### Density, electron mean free path at 300 K, bulk modulus and formation energy across crystals of two elements

The table below lists density, electron mean free path at 300 K, bulk modulus and formation energy for 16 crystals of two elements. All values are calculated, using PBEsol in the unnamed plane-wave code.

```
crystal              density (g/cm³)  electron mean free path at 300 K (nm)  bulk modulus (GPa)  formation energy (eV/atom)
ScAl3 (Cu3Au type)               3.1                                   22.2                91.7                      -0.478
Al6Ru (R-3)                      4.2                                   12.6               122.2                      -0.264
SnB3 (R-3m)                      5.3                                   12.4               134.1                       0.529
ZrAg (P4/nmm)                    8.5                                    9.2               122.0                      -0.154
Ti6C5 (C2/m)                     4.8                                   12.2               219.4                      -0.935
TiOs (CsCl type)                13.8                                   55.2               267.1                      -0.705
NbGe2 (P6_222)                   8.3                                    4.1               159.0                      -0.448
ZrSi2 (Cmcm)                     5.0                                   16.6               135.3                      -0.762
NbSi2 (I4/mmm)                   5.7                                   11.6               182.1                      -0.556
Al5Mo (R32)                      4.2                                   11.3               125.5                      -0.236
NiTe (NiAs type)                 8.7                                    6.1               118.7                      -0.223
Ta2Nb3 (R-3m)                   12.1                                    3.1               192.5                      -0.007
Nb3Cu (Cmmm)                     8.8                                    5.0               176.5                       0.025
Cu2Ag (cubic Laves)              9.8                                   23.8               142.0                       0.067
LiPt7 (Fm-3m)                   19.6                                    6.7               253.8                      -0.250
NbW (CsCl type)                 14.0                                   17.6               250.7                      -0.049
```

Of all these crystals, TiOs has the longest electron mean free path at 300 K and Ta2Nb3 the shortest. The values are 55.2 nm and 3.1 nm. In this set, electron mean free path at 300 K and formation energy look unrelated.